### Bulk modulus and volume per atom for crystals that contain palladium

Below are 13 crystals that contain palladium with their bulk modulus and volume per atom. All values are calculated: PBEsol, run in Quantum ESPRESSO 7.5.

| crystal | structure | bulk modulus (GPa) | volume per atom (Å³) |
|---|---|---|---|
| CsRbPdCl6 | F-43m | 12.4 | 27.9 |
| Sc4NiPd3Sb4 | P-43m | 112.9 | 20.1 |
| Cd2Pd | I4/mcm | 71.0 | 19.1 |
| Sc4Ni3PdSb4 | P-43m | 114.9 | 18.9 |
| PdPtS2 | I4_122 | 131.2 | 18.3 |
| SrCaPd4P4 | Cmmm | 123.0 | 16.7 |
| Au7Pd | Fm-3m | 182.0 | 16.6 |
| PdP2 | C2/c | 124.2 | 16.4 |
| Au3Pd5 | I4/mmm | 195.7 | 15.4 |
| GaPd | P2_13 | 158.9 | 14.5 |
| AlPd | P2_13 | 167.5 | 14.3 |
| PdRu | P4/mmm | 272.9 | 13.9 |
| VPd2 | Immm | 224.9 | 13.9 |

The bulk modulus and the volume per atom tend to move in opposite directions here. Compare Au7Pd and GaPd. The bulk modulus of Au7Pd is higher (182.0 GPa against 158.9 GPa), but its volume per atom, 16.6 Å³, is larger than that of GaPd, 14.5 Å³. PdRu has the highest bulk modulus in the table, 272.9 GPa. CsRbPdCl6 has the lowest, 12.4 GPa.